# Density, density of states near the Fermi level and mean nearest-neighbour distance for a set of crystals that contain indium

Here are calculated values for 11 crystals that contain indium, covering density, density of states near the Fermi level and mean nearest-neighbour distance, obtained with PBE+D3(BJ) using VASP. The mean atomic mass does not depend on the calculations at all, as it is fixed by the formula.

```
crystal                    density (g/cm³)  DOS within 0.2 eV of the Fermi level (states/eV per atom)  mean nearest-neighbour distance (Å)  mean atomic mass (u)
AlInO3 (cubic perovskite)            6.265                                                        0.2                               1.9987                    38
Sc2In2Te3 (R-3m)                     5.647                                                        1.0                               2.9506                   100
InSb3Te6 (Cm)                        6.639                                                        0.1                               3.0019                   125
AlInSbN (Pm)                         5.818                                                        0.3                               2.1992                    69
AlInP2 (P-3m1)                       3.935                                                        0.4                               2.4565                    51
In2CdGeO6 (P-6m2)                    6.335                                                        0.1                               2.0074                    51
GaIn2S4 (P3m1)                       4.245                                                        0.4                               2.4507                    61
In2Te3 (R-3m)                        6.784                                                        0.3                               2.9511                   122
AlIn3Bi2Sb2 (Fmm2)                   7.724                                                        0.3                               2.9336                   129
LiIn (CsCl type)                     5.523                                                        0.3                               2.8755                    61
In3Te4 (R-3m)                        6.710                                                        0.2                               2.9497                   122
```

Looking at the density, the extremes are AlIn3Bi2Sb2 at 7.724 g/cm³ and AlInP2 at 3.935 g/cm³. As a rough rule in this table, the density is higher for crystals whose mean atomic mass is higher, although not every pair follows it. One pair that goes against the trend is GaIn2S4 and AlInO3. The mean atomic mass is 61 u for GaIn2S4 and 38 u for AlInO3, while the density is 4.245 g/cm³ and 6.265 g/cm³, so the density of GaIn2S4 is lower despite its higher mean atomic mass. The lower density of GaIn2S4 is explained entirely by how much room its atoms take up. Its volume per atom is 23.89 Å³, against 10.06 Å³ for AlInO3, and since density is mean atomic mass divided by that volume, this outweighs the heavier atoms of GaIn2S4. Sc2In2Te3 versus In2CdGeO6 breaks the pattern too. Although Sc2In2Te3 is the one with the higher mean atomic mass (100 u, where In2CdGeO6 has 51 u), its density is lower, with 5.647 g/cm³ for Sc2In2Te3 compared with 6.335 g/cm³ for In2CdGeO6. Although its atoms are heavier, Sc2In2Te3 is the less dense of the two because they take up more room, with a volume per atom of 29.50 Å³ against 13.39 Å³ for In2CdGeO6. Since density is mean atomic mass divided by volume per atom, the larger volume accounts for it. Taking only the 3 crystals that contain antimony, the average density is 6.727 g/cm³, compared with 5.681 g/cm³ for those that do not.